The table lists ionisation energy, surface energy, band gap and mean nearest-neighbour distance for 15 films that contain oxygen, all computed with PBE+D3(BJ) in CP2K.

```
crystal,crystal structure,film,ionisation energy (eV),surface energy (J/m²),band gap (eV),mean nearest-neighbour distance (Å)
LiGaO2(110),P4/mmm,6.4 Å,5.662,0.9,0.455,1.9282
Bi2TeO2(101),I4/mmm,11.3 Å,4.092,0.8,0.599,2.4506
SrCuO2(001),Cmcm,7.8 Å,3.941,1.0,0.622,2.0440
Ga2SiGeO7(010),Cm,4.1 Å,6.234,1.9,0.716,1.7872
ZnO(10-10),wurtzite,8.4 Å,5.910,1.1,1.067,1.9248
SnO2(10-10),P3_121,7.6 Å,6.949,1.0,1.127,1.9977
NaLaO2(11-20),R-3m,5.4 Å,3.318,1.5,1.732,2.3427
CeO2(111),fluorite,9.5 Å,6.305,1.0,1.837,2.3473
In2Si2O7(110),C2/m,15.4 Å,7.384,1.0,2.121,1.7313
TeO2(001),P4_32_12,9.3 Å,5.475,0.9,2.143,1.9512
Zn3SO2(100),Imm2,3.5 Å,6.229,0.7,2.623,1.9588
GeO2(0001),P3_121,7.7 Å,8.159,1.1,2.674,1.7682
MgO(001),rock salt,4.2 Å,5.322,1.4,3.434,2.1248
AlGaO3(0001),R-3,8.8 Å,6.607,1.4,3.526,1.8700
SiO2(110),rutile,14.8 Å,8.022,1.7,3.755,1.7452
```

Crystals with a higher ionisation energy mostly have a smaller mean nearest-neighbour distance. One exception is CeO2(111). Its ionisation energy is higher than that of TeO2(001) (6.305 eV vs 5.475 eV), but its mean nearest-neighbour distance is larger (2.3473 Å vs 1.9512 Å). The highest ionisation energy belongs to GeO2(0001) (8.159 eV) and the lowest to NaLaO2(11-20) (3.318 eV).